A table of 8 crystals of space group I4/mmm is given below, with the degree of spin polarisation near the Fermi level, density of states near the Fermi level, formation energy and net spin moment per atom of each. These quantities were computed with PBE, and VASP was used for the calculations.

| crystal | degree of spin polarisation (%) | DOS within 0.2 eV of the Fermi level (states/eV per atom) | formation energy (eV/atom) | net moment per atom (μB) |
|---|---|---|---|---|
| SmGa2Pd2 | 68 | 1.990 | -0.737 | 1.200 |
| Mn2CuO3 | 60 | 0.438 | -1.081 | 1.502 |
| Fe2NiO3 | 45 | 0.798 | -0.731 | 1.405 |
| GdMn2Ge2 | 31 | 0.640 | -0.481 | 2.211 |
| LiTlRu2 | 11 | 1.119 | 0.447 | 0.524 |
| CrCd2O4 | 88 | 0.326 | -1.243 | 0.277 |
| Y2CoO4 | 73 | 0.302 | -2.567 | 0.215 |
| Mg2CrO4 | 96 | 0.442 | -2.034 | 0.285 |

For LiTlRu2, the formation energy is highest in the table, at 0.447 eV/atom. For Y2CoO4, it is lowest, at -2.567 eV/atom. In general, the formation energy tends to be lower where the degree of spin polarisation near the Fermi level is higher. This is a tendency, not a strict rule.

An exception to this tendency is formed by SmGa2Pd2 and Mn2CuO3. The degree of spin polarisation near the Fermi level of SmGa2Pd2 is higher (68 % against 60 %), yet its formation energy (-0.737 eV/atom) is higher than that of Mn2CuO3 (-1.081 eV/atom). When the mean formation energy is taken separately, -1.531 eV/atom is obtained for the 5 crystals that contain oxygen and -0.257 eV/atom for the others.